For 14 crystals that contain tantalum, the volume per atom, density of states near the Fermi level and formation energy were calculated with SCAN, using VASP. The results are gathered in the table below. The mean atomic mass in the table is not a result of the calculations. It follows directly from the formula.

| crystal | structure | volume per atom (Å³) | DOS within 0.2 eV of the Fermi level (states/eV per atom) | mean atomic mass (u) | formation energy (eV/atom) |
|---|---|---|---|---|---|
| TaPt | P4/nmm | 16.29 | 0.442 | 188.0 | -0.76 |
| TaW4 | R-3m | 15.81 | 0.363 | 183.3 | -0.08 |
| TaCuIr2 | P4/mmm | 13.93 | 0.209 | 157.2 | -0.48 |
| TaAs | P-62m | 19.53 | 0.408 | 127.9 | 0.08 |
| TaCu | WC type | 14.85 | 0.594 | 122.2 | 0.26 |
| TaN | rock salt | 10.52 | 0.397 | 97.5 | -0.90 |
| TaN | WC type | 10.68 | 0.030 | 97.5 | -1.29 |
| Ta4CN3 | Pm-3m | 10.65 | 0.405 | 97.2 | -0.84 |
| TaC | WC type | 11.36 | 0.766 | 96.5 | -0.20 |
| TaVC | P-3m1 | 12.24 | 0.342 | 81.3 | -0.55 |
| TaMoN2 | Imm2 | 10.37 | 0.334 | 76.2 | -0.87 |
| TaMoN2 | P-6m2 | 10.39 | 0.443 | 76.2 | -0.80 |
| TaNbCN | Pmm2 | 11.16 | 0.501 | 75.0 | -0.76 |
| TaAl2Cu | P4/mmm | 14.43 | 0.256 | 74.6 | -0.30 |

Among the crystals in the table, TaAs has the largest volume per atom (19.53 Å³), and TaMoN2 (Imm2) has the smallest volume per atom (10.37 Å³). Crystals with a higher formation energy tend to have a larger volume per atom as well. The tendency is not without exceptions. Compare TaC with TaPt: the formation energy of TaC, -0.20 eV/atom, is higher than the -0.76 eV/atom of TaPt, and yet the volume per atom of TaC, 11.36 Å³, is smaller than that of TaPt, 16.29 Å³. If we take the 6 crystals that contain nitrogen, their mean volume per atom is 10.63 Å³. For the remaining crystals it is 14.80 Å³.